**Band gap, ionisation energy and electron affinity of sheets that contain selenium**

The 18 sheets that contain selenium in the table below were treated with PBEsol in VASP, and their calculated band gap, ionisation energy and electron affinity are listed. The crystal structures used in these calculations had previously been relaxed with PBE.

| crystal | band gap (eV) | ionisation energy (eV) | electron affinity (eV) |
|---|---|---|---|
| SiSeS | 2.919 | 6.2 | 3.30 |
| HfSn2SeS5 | 0.516 | 6.2 | 5.67 |
| GeSnSe2S2 | 0.271 | 5.9 | 5.66 |
| HfSeS | 0.766 | 5.8 | 5.08 |
| GeSnSe4 | 0.216 | 5.8 | 5.62 |
| Hf2Se3S | 0.661 | 5.7 | 5.05 |
| BiSbTeSe2 | 0.793 | 5.7 | 4.90 |
| Ga6Te2Se3S | 1.550 | 5.7 | 4.11 |
| Hf4Se7S | 0.580 | 5.6 | 5.07 |
| Ga3TeSe2 | 1.510 | 5.6 | 4.12 |
| BiSb5Te3Se6 | 0.734 | 5.6 | 4.87 |
| As4Se5S | 1.800 | 5.6 | 3.79 |
| ZrPtSe4 | 0.814 | 5.5 | 4.72 |
| Zr2Hf2TeSe3S4 | 0.296 | 5.5 | 5.24 |
| WMoSe2S2 | 1.485 | 5.5 | 4.03 |
| Hf3TeSe2S3 | 0.497 | 5.4 | 4.94 |
| WMoSe4 | 1.466 | 5.3 | 3.82 |
| InSbTe2Se | 0.531 | 5.1 | 4.98 |

A larger band gap is, on the whole, accompanied by a smaller electron affinity. This tendency is not without exceptions. HfSeS has a larger band gap than Hf3TeSe2S3 (0.766 eV against 0.497 eV), yet its electron affinity is larger (5.08 eV against 4.94 eV). HfSn2SeS5 shows the largest electron affinity (5.67 eV) and SiSeS the smallest (3.30 eV).